# A comparison of density, formation energy and mean nearest-neighbour distance across crystals that contain rhenium

The table below lists the density, formation energy and mean nearest-neighbour distance of 9 crystals that contain rhenium, as calculated with PBE+D3(BJ) in VASP 6.6.1. The mean atomic mass given in the table is not a result of the calculations but follows directly from the formula.

| crystal | structure | density (g/cm³) | formation energy (eV/atom) | mean atomic mass (u) | mean nearest-neighbour distance (Å) |
|---|---|---|---|---|---|
| VReTe3S | P3m1 | 8.5 | -0.231 | 109 | 2.5808 |
| Re2TeSe3 | Pmn2_1 | 10.2 | -0.011 | 123 | 2.5537 |
| ReWSe4 | P-6m2 | 9.7 | -0.314 | 114 | 2.5309 |
| Re2Mo2TeSe5S2 | P3m1 | 8.2 | -0.408 | 96 | 2.4990 |
| ReWSe2S2 | R3m | 8.9 | -0.483 | 99 | 2.4430 |
| TaReMo2S8 | P-6m2 | 6.4 | -0.880 | 68 | 2.4133 |
| ReMoSeS3 | Pm | 7.2 | -0.634 | 76 | 2.4063 |
| ReW2MoS8 | Pmm2 | 7.3 | -0.823 | 76 | 2.3963 |
| VReMo2S8 | Pmm2 | 5.7 | -0.872 | 57 | 2.3671 |

In general, the formation energy increases with the mean atomic mass, although the correspondence is not strict. ReWSe4 departs from this tendency. Its mean atomic mass is higher than that of VReTe3S (114 u against 109 u), yet its formation energy is lower (-0.314 eV/atom against -0.231 eV/atom). At the extremes of the table are Re2TeSe3, whose formation energy of -0.011 eV/atom is the highest formation energy listed, and TaReMo2S8, whose formation energy of -0.880 eV/atom is the lowest formation energy. Separating out the 5 crystals that contain molybdenum gives a mean formation energy of -0.723 eV/atom for this group and -0.260 eV/atom for the others. These calculations leave open whether each crystal can be prepared. Some of the structures considered are known only on paper.